This table holds calculated minimum direct gap and mean nearest-neighbour distance for 8 crystals of three elements. The method is rev-vdW-DF2, and the program is VASP. The column with the mean atomic mass needs no calculation. The formula fixes it.

```
crystal	structure	minimum direct gap (eV)	mean atomic mass (u)	mean nearest-neighbour distance (Å)
SrGeS3	R3m	0.48	51.3	2.70
Sn4SeS3	Imm2	0.51	81.2	2.64
Ga2NCl	P-6m2	0.55	47.2	2.22
B2SbAs	P-4m2	0.90	54.6	2.15
Al3B5As8	Pmm2	0.91	45.9	2.04
Ga2SeS	Imm2	1.06	62.6	2.39
AlTlBr4	C2/m	2.90	91.8	2.64
TaAlO4	P-4m2	3.00	45.3	1.92
```

The mean nearest-neighbour distance ranges from 1.92 Å for TaAlO4 up to 2.70 Å for SrGeS3. Crystals with a higher mean atomic mass mostly have a larger mean nearest-neighbour distance too. SrGeS3 and Ga2SeS are one counterexample. The mean atomic mass of Ga2SeS (62.6 u) is higher than that of SrGeS3 (51.3 u), but the mean nearest-neighbour distance of Ga2SeS (2.39 Å) is smaller than that of SrGeS3 (2.70 Å).